Outward shift of the neighbours, maximum shift of a host atom and defect formation energy of point defects in crystals that contain tellurium

I ran PBE+D3(BJ) calculations in the unnamed plane-wave code on 14 point defects in crystals that contain tellurium to get their outward shift of the neighbours, maximum shift of a host atom and defect formation energy. The table gives the results.

```
crystal     crystal structure                                                                          defect  mean outward shift of neighbours (Å)  max. shift of a host atom (Å)  defect formation energy (eV)
NbWTeSe3                 P3m1                                                     W vacancy, cell of 23 atoms                                   0.0                           0.08                         4.543
Ga2TeSe                 P-6m2                                                    Se vacancy, cell of 31 atoms                                  -0.1                           0.47                         3.115
MoTe2                  P2_1/m                                      Te vacancy (site 1 of 4), cell of 23 atoms                                   0.0                           0.25                         2.725
In4TeSeS2                P3m1                                In-on-S antisite (site 1 of 2), cell of 32 atoms                                   0.0                           0.08                         2.724
NaAlTe2                  Amm2                               Al-on-Te antisite (4-fold site), cell of 36 atoms                                   0.0                           0.12                         2.520
InBi4SbTe9                 P1                                      Bi vacancy (site 4 of 4), cell of 29 atoms                                   0.0                           0.51                         2.077
Mo4Te3S5                 P3m1                                      Te vacancy (site 1 of 3), cell of 35 atoms                                   0.0                           0.04                         1.950
Sn2TeSeS2                P3m1                                      Se vacancy (site 2 of 2), cell of 35 atoms                                   0.1                           0.56                         1.317
Cu2TeSe                  Pmm2                                                    Se vacancy, cell of 31 atoms                                   0.1                           0.80                         1.021
Sb2Te3                   R-3m                               Sb-on-Te antisite (3-fold site), cell of 35 atoms                                  -0.1                           0.14                         0.855
BiSb5Te9                   Cm                               Sb-on-Te antisite (site 9 of 9), cell of 30 atoms                                  -0.1                           0.09                         0.742
ZrHfTe2S2                P3m1                                             Hf-on-Zr antisite, cell of 24 atoms                                   0.0                           0.03                         0.103
Ga3InTeSe3               P3m1  Ga-on-In antisite, −0.75% biaxial strain in the (0001) plane, cell of 32 atoms                                  -0.1                           0.17                        -0.236
Mo2Te2SeS                P3m1                               Se-on-Te antisite (site 2 of 2), cell of 24 atoms                                   0.0                           0.03                        -0.675
```

The defect formation energy and the maximum shift of a host atom appear unrelated here.